# Values of change in volume per atom and maximum gap near the Fermi level for a set of gallium-doped crystals that contain sulfur

This table lists the change in volume per atom and maximum gap near the Fermi level of 12 gallium-doped crystals that contain sulfur. All values were calculated with r2SCAN in VASP.

```
crystal     crystal structure                      defect  change in volume (%)  max. gap near the Fermi level (eV)
ZnS               zinc blende  Ga-doped, cell of 32 atoms                   1.7                                2.12
Cu2ZnSnS4                 I-4  Ga-doped, cell of 32 atoms                  -1.8                                0.65
MgCdHgS3                 P3m1  Ga-doped, cell of 24 atoms                  -0.8                                1.24
In2S3                    R-3c  Ga-doped, cell of 30 atoms                  -1.6                                0.95
Cd3HgSeS3                 R3m  Ga-doped, cell of 32 atoms                  -0.6                                0.61
ZnCd2SeS2                Imm2  Ga-doped, cell of 30 atoms                   1.4                                1.43
Pb5Se4S                  R-3m  Ga-doped, cell of 30 atoms                  -2.0                                0.35
MgCdS2                   R-3m  Ga-doped, cell of 28 atoms                  -0.7                                1.37
CdCu2SnS4               I-42m  Ga-doped, cell of 32 atoms                  -1.6                                0.51
Zn2Cd2SeS3                 Cm  Ga-doped, cell of 32 atoms                  -0.4                                1.47
ZnAlPS                    R3m  Ga-doped, cell of 64 atoms                   0.1                                2.33
Mg2Cd2Te3S               Pmm2  Ga-doped, cell of 32 atoms                  -0.1                                1.46
```

Now compare change in volume per atom and maximum gap near the Fermi level. Crystals with a larger change in volume per atom mostly have a larger maximum gap near the Fermi level as well. This is a tendency, not a strict rule. The trend does not hold for every pair. Compare Ga-doped Cd3HgSeS3 with Ga-doped MgCdHgS3. The change in volume per atom of Ga-doped Cd3HgSeS3 is -0.6 %, that of Ga-doped MgCdHgS3 is -0.8 %. But the maximum gap near the Fermi level of Ga-doped Cd3HgSeS3 is smaller, at 0.61 eV against 1.24 eV. Now group the crystals. Take the 5 that contain zinc. Their maximum gap near the Fermi level averages 1.60 eV. For the rest, the average is 0.93 eV.